In this section we turn to 11 crystals of space group I4/m that contain oxygen, whose band gap and density were calculated with PBEsol using VASP and are set out in the table below. The column of mean atomic masses is derived from the formulae and does not depend on the calculations.

| crystal | band gap (eV) | density (g/cm³) | mean atomic mass (u) |
|---|---|---|---|
| Sr2YTaO6 | 3.85 | 6.44 | 54 |
| Ca2ScSbO6 | 3.81 | 4.64 | 34 |
| Sr4CaO5 | 3.22 | 4.80 | 47 |
| Sr2HfPbO6 | 2.42 | 7.78 | 66 |
| Sr2ZrPbO6 | 2.35 | 6.67 | 57 |
| TaInPb2O6 | 2.23 | 9.87 | 81 |
| Sr2TiPbO6 | 1.72 | 6.63 | 53 |
| Li4SnO4 | 1.54 | 3.50 | 23 |
| YZr4O10 | 0.00 | 6.06 | 41 |
| NbPbO3 | 0.00 | 7.57 | 70 |
| Sr2RuSnO6 | 0.00 | 6.44 | 49 |

A tendency can be seen between the two properties, in that a higher mean atomic mass usually comes with a higher density. Compare Sr2YTaO6 and Sr2TiPbO6. Although the mean atomic mass of Sr2YTaO6 is higher (54 u against 53 u), its density (6.44 g/cm³) is lower than the 6.63 g/cm³ of Sr2TiPbO6. That Sr2YTaO6 is less dense than Sr2TiPbO6 despite its heavier atoms follows from the room those atoms occupy. The volume per atom is 14.0 Å³ for Sr2YTaO6, compared with 13.2 Å³ for Sr2TiPbO6, and because density equals mean atomic mass over volume per atom, this is the whole reason. A mean density of 7.70 g/cm³ is found for the 5 crystals that contain lead, and of 5.31 g/cm³ for the rest. As is usual for PBEsol, the band gaps obtained here are likely to be smaller than measured ones.